The table lists the densities of states near the Fermi level of 11 crystals of space group P3m1, calculated with r2SCAN+D3(BJ) in VASP. Structural relaxation was done separately, with PBEsol. The column of mean atomic mass is derived from the formula alone.

| crystal | DOS within 0.2 eV of the Fermi level (states/eV per atom) | mean atomic mass (u) |
|---|---|---|
| GaB3Sb2As2 | 0.037 | 62 |
| GaIn2SbAs2 | 0.054 | 95 |
| AlBiAsP | 0.102 | 85 |
| In3As2N | 0.112 | 85 |
| SiGe2Pb | 0.160 | 95 |
| AlInSbN | 0.189 | 69 |
| AlAuTe2 | 0.224 | 120 |
| Ag2AuSn | 0.290 | 133 |
| CuAgAuSn | 0.366 | 122 |
| ZnCuO2 | 0.633 | 40 |
| CuHgO2 | 0.775 | 74 |

Mean atomic mass and density of states near the Fermi level appear unrelated in these data. Of the crystals, 3 contain copper. Their mean density of states near the Fermi level is 0.591 states/eV per atom, against 0.146 states/eV per atom for the others. Of all entries, CuHgO2 has the highest density of states near the Fermi level and GaB3Sb2As2 the lowest: 0.775 states/eV per atom and 0.037 states/eV per atom.